Using VASP 6.6.1 at the LDA level, we obtain the surface energy and band gap for 7 films that contain tellurium. The table below summarizes them.

```
crystal           crystal structure   film  surface energy (J/m²)  band gap (eV)
MgTe(10-10)                wurtzite  7.9 Å                    0.4           2.47
ZnCdTeSe(11-20)                 R3m  6.3 Å                    0.3           1.53
Zn3Hg2Te4Se(010)               Imm2  4.3 Å                    0.3           1.10
CsSc3Au2Te6(110)               C2/m  8.0 Å                    0.5           0.68
Ge5Te4S(010)                     Cm  6.1 Å                    0.5           0.39
Rb2PdTe2(100)                  Immm  7.9 Å                    0.7           0.00
PtTe2(11-20)              CdI2 type  4.1 Å                    0.8           0.00
```

The surface energy and the band gap largely run against each other: where the surface energy is higher, the band gap is usually smaller. MgTe(10-10) and Zn3Hg2Te4Se(010) depart from the trend. With a surface energy of 0.4 J/m², MgTe(10-10) exceeds Zn3Hg2Te4Se(010) (0.3 J/m²), yet the band gap of MgTe(10-10), 2.47 eV, is larger than that of Zn3Hg2Te4Se(010), 1.10 eV.